### Gold-doped crystals: distance to the site's neighbours and change in volume per atom

Below are the distance to the site's neighbours and change in volume per atom for 8 gold-doped crystals, calculated with MACE-MPA-0 as implemented in MACE.

```
crystal    crystal structure                      defect  mean distance to neighbours (Å)  change in volume (%)
MgScGaO4                 R3m  Au-doped, cell of 28 atoms                            2.256                 2.842
Mg2SiSnO6                 R3  Au-doped, cell of 40 atoms                            2.302                 2.266
MgSiO3                  C2/c  Au-doped, cell of 40 atoms                            2.366                 5.076
FeNi3             Cu3Au type  Au-doped, cell of 32 atoms                            2.593                 1.893
ZnNiSb          half-Heusler  Au-doped, cell of 24 atoms                            2.751                 3.115
AlInIr6               P4/mmm  Au-doped, cell of 32 atoms                            2.862                 0.642
HgPt5P                P4/mmm  Au-doped, cell of 28 atoms                            2.918                 0.656
LaAgPbSb              P4/nmm  Au-doped, cell of 32 atoms                            3.241                -0.063
```

The distance to the site's neighbours is largest for Au-doped LaAgPbSb, at 3.241 Å, and smallest for Au-doped MgScGaO4, at 2.256 Å. Crystals with a larger distance to the site's neighbours tend to have a smaller change in volume per atom, though the trend is not strict. The trend breaks for Au-doped MgSiO3 relative to Au-doped MgScGaO4, where a larger distance to the site's neighbours (2.366 Å rather than 2.256 Å) comes with a change in volume per atom that is larger, namely 5.076 % rather than 2.842 %. Averaged over the 3 entries that contain magnesium, the distance to the site's neighbours is 2.308 Å, while the remaining crystals average 2.873 Å.